Calculated density and lattice parameter c of crystals of the NiAs type

This table covers 11 crystals of the NiAs type. For each one it gives the density and lattice parameter c. We calculated these with SCAN, using VASP.

| crystal | density (g/cm³) | c (Å) |
|---|---|---|
| RuSi | 7.741 | 5.86 |
| NbC | 7.660 | 5.37 |
| NbS | 6.599 | 6.67 |
| NbCu | 8.114 | 4.66 |
| TaS | 11.718 | 6.71 |
| NiS | 5.780 | 5.19 |
| VS | 5.240 | 6.08 |
| AuSn | 11.735 | 5.53 |
| CuSn | 8.271 | 4.99 |
| NiSn | 8.774 | 5.02 |
| BeTe | 5.939 | 5.97 |

For these crystals, the density does not follow the lattice parameter c in any clear way. For lattice parameter c, NbS and TaS are almost equal (6.67 Å and 6.71 Å). For density, they are clearly apart (6.599 g/cm³ and 11.718 g/cm³).